The table lists the Poisson's ratio and minimum optical phonon frequency of 8 crystals of three elements, which we calculate with MACE-MPA-0 in MACE 0.3.16.

| crystal | structure | Poisson's ratio | min. optical phonon at Γ (cm⁻¹) |
|---|---|---|---|
| Ba3ZnO | Pm-3m | 0.260 | 36.42 |
| Hf4Ni7Ge6 | Im-3m | 0.280 | 36.98 |
| Nb4Al3C6 | P6_3/mmc | 0.286 | 40.95 |
| In3AsP2 | P3m1 | 0.322 | 46.66 |
| NbMoN2 | Pmm2 | 0.326 | 175.56 |
| LiGa2Ag | P2/m | 0.345 | 42.45 |
| NbCr2N3 | Immm | 0.359 | −63.53 |
| Al2Os6C | P4/mmm | 0.387 | −62.75 |

NbCr2N3 gives the lowest minimum optical phonon frequency we find in this table, −63.53 cm⁻¹, while NbMoN2 gives the highest minimum optical phonon frequency, 175.56 cm⁻¹. The minimum optical phonon frequency does not follow the Poisson's ratio in any clear way in this set.

Negative values in the phonon table stand for imaginary frequencies. They tell us that this form of the structure is not stable.